Crystals of two elements: Young's modulus and elastic constant C44

Here are 10 crystals of two elements with their Young's modulus and elastic constant C44, all calculated with PET-OMAD-S in UPET.

\begin{tabular}{lrrr}
\hline
crystal & structure & Young's modulus (GPa) & C44 (GPa) \\
\hline
AlF3 & ReO3 type & 187.4 & 50.71 \\
Ta3B2 & P4/mbm & 403.7 & 179.67 \\
AuPt & R-3m & 109.2 & 19.04 \\
PdSe & rock salt & 70.5 & 5.65 \\
Ru3O & P-31c & 325.6 & 83.88 \\
Al3Cu & P-3m1 & 76.8 & 24.61 \\
YAl2 & cubic Laves & 134.0 & 52.57 \\
Zr3C2 & R-3c & 207.2 & 82.34 \\
Zn3Au & Cu3Au type & 65.4 & 31.39 \\
ScCd & CsCl type & 78.3 & 55.42 \\
\hline
\end{tabular}

- PdSe has the lowest elastic constant C44, 5.65 GPa, and Ta3B2 the highest, 179.67 GPa.
- I see a tendency for the elastic constant C44 to be higher in crystals whose Young's modulus is higher.
- AlF3 and ScCd go against this: AlF3 has the higher Young's modulus (187.4 GPa against 78.3 GPa), yet its elastic constant C44 is lower, 50.71 GPa against 55.42 GPa.